We have now calculated the mean nearest-neighbour distance and density for 12 crystals that contain aluminium, using PET-OMat-S in UPET, and the results are collected in the table. The mean atomic mass is not a calculated result. It follows directly from the formula.

| crystal | structure | mean atomic mass (u) | mean nearest-neighbour distance (Å) | density (g/cm³) |
|---|---|---|---|---|
| Al7InN8 | Pm | 25.98 | 1.91 | 3.85 |
| VAl2SbO8 | P3m1 | 29.55 | 1.74 | 2.14 |
| Al3Ni | R-3m | 34.91 | 2.56 | 4.01 |
| Ti3Al2Cu | P2/m | 43.52 | 2.74 | 4.66 |
| La2ScAlO6 | I4/m | 44.58 | 2.05 | 6.04 |
| Al2Cu3 | C2/m | 48.92 | 2.55 | 6.24 |
| TaNb2Al7Co2 | Cm | 56.13 | 2.65 | 6.14 |
| Al2Ni9Pd | P4/mmm | 57.39 | 2.51 | 8.30 |
| ScZr2Al | Heusler | 63.60 | 3.01 | 5.01 |
| Al3InSb4 | P-43m | 85.35 | 2.73 | 4.47 |
| AlGa3Sb4 | Pm | 90.40 | 2.69 | 4.99 |
| AlIn6Sb7 | R3 | 112.02 | 2.81 | 5.23 |

Where the mean atomic mass is higher, the mean nearest-neighbour distance is usually larger too. The trend does not hold for Al2Ni9Pd compared with Ti3Al2Cu. With 57.39 u against 43.52 u, Al2Ni9Pd has the higher mean atomic mass, but its mean nearest-neighbour distance of 2.51 Å is smaller than that of Ti3Al2Cu, which is 2.74 Å. Of the crystals in the table, ScZr2Al has the largest mean nearest-neighbour distance, at 3.01 Å, and VAl2SbO8 the smallest, at 1.74 Å.